This table holds the Poisson's ratio and formation energy for 8 crystals that contain copper. None of it is measured: the numbers were computed with MACE-MPA-0, using MACE.

| crystal | structure | Poisson's ratio | formation energy (eV/atom) |
|---|---|---|---|
| Co3Cu | Cu3Au type | 0.2928 | 0.133 |
| Co4NiCu | Cm | 0.2954 | 0.051 |
| CuAu2Sn3 | P-6m2 | 0.3906 | -0.132 |
| CuAu5Sn6 | C2/m | 0.3945 | -0.159 |
| LiCuH2 | R-3m | 0.2150 | -0.163 |
| Al8Cu3Ru | C2 | 0.3360 | -0.269 |
| ZnCdCu2O4 | P4/mmm | 0.3872 | -0.815 |
| InCuGeSnO6 | R3 | 0.3340 | -1.473 |

Of all the entries, CuAu5Sn6 has the highest Poisson's ratio, at 0.3945, and LiCuH2 has the lowest, at 0.2150. Plotting the Poisson's ratio against the formation energy for this set gives no clear pattern. Averaged over the 3 crystals that contain tin, the Poisson's ratio is 0.3730, compared with 0.3053 for the remaining ones.